### Linear thermal expansion coefficient at 300 K, lattice parameter c, longitudinal speed of sound and Young's modulus of crystals of space group I-42d that contain arsenic

The workflow computed linear thermal expansion coefficient at 300 K, lattice parameter c, longitudinal speed of sound and Young's modulus for 10 crystals of space group I-42d that contain arsenic. It used PET-OMAD-S as the method and UPET 0.3.1 as the program. The results are collected in the following table.

```
crystal  linear thermal expansion at 300 K (×10⁻⁶/K)  c (Å)  longitudinal speed of sound (km/s)  Young's modulus (GPa)
CdSnAs2                                         5.69  12.02                               3.918                  64.01
In2AsP                                          3.80  11.95                               4.328                  74.01
MgSnAs2                                         3.16  11.91                               4.154                  53.78
ZnSnAs2                                         6.22  11.75                               4.186                  74.78
CdGeAs2                                         4.70  11.32                               4.104                  68.37
BeSnAs2                                         5.41  11.25                               4.609                  91.38
ZnGeAs2                                         7.42  11.19                               4.636                  93.02
Al2AsP                                          3.11  11.14                               6.449                  99.63
Ga2AsP                                          3.94  11.08                               5.144                 104.09
CdSiAs2                                         6.53  10.99                               4.587                  80.81
```

The linear thermal expansion coefficient at 300 K ranges from 3.11 ×10⁻⁶/K for Al2AsP to 7.42 ×10⁻⁶/K for ZnGeAs2. In this table, the lattice parameter c and the linear thermal expansion coefficient at 300 K show no clear relation. Going down the group in the series CdSiAs2 6.53 ×10⁻⁶/K, CdGeAs2 4.70 ×10⁻⁶/K, CdSnAs2 5.69 ×10⁻⁶/K, the linear thermal expansion coefficient at 300 K goes up at some steps and down at others.